# Notes on crystals of space group C2/m that contain chlorine: density and volume per atom

Calculations with PET-MAD-S 1.6+D3(BJ) in UPET give the density and volume per atom of 10 crystals of space group C2/m that contain chlorine. The table collects the results. The mean atomic mass is not a result of the calculations. It follows directly from the formula.

| crystal | density (g/cm³) | mean atomic mass (u) | volume per atom (Å³) |
|---|---|---|---|
| CaMg3Cl8 | 2.35 | 33 | 23.3 |
| CaMgCl4 | 2.31 | 34 | 24.7 |
| Ca3MgCl8 | 2.27 | 36 | 26.1 |
| Ti3Br2Cl4F6 | 2.67 | 37 | 23.2 |
| MgZnCl4 | 2.97 | 39 | 21.5 |
| NbCl4 | 3.18 | 47 | 24.5 |
| ZnCdCl4 | 3.87 | 53 | 22.9 |
| ZnCd2Cl6 | 3.95 | 56 | 23.5 |
| CdHgCl4 | 4.99 | 76 | 25.2 |
| AgBiCl4 | 4.66 | 76 | 27.2 |

Crystals with a higher mean atomic mass tend to have a higher density as well. The rule is not strict. Not every pair follows this. Ca3MgCl8 has a mean atomic mass of 36 u, and CaMg3Cl8 one of 33 u. The density of Ca3MgCl8 is lower, however, at 2.27 g/cm³ compared with 2.35 g/cm³. Density depends on two quantities: mean atomic mass and volume per atom. Ca3MgCl8 has the heavier atoms. However, they take up more room (26.1 Å³ against 23.3 Å³). This is why Ca3MgCl8 is less dense than CaMg3Cl8. Of the crystals listed, 3 contain calcium. Their mean density is 2.31 g/cm³. The mean for the remainder is 3.76 g/cm³.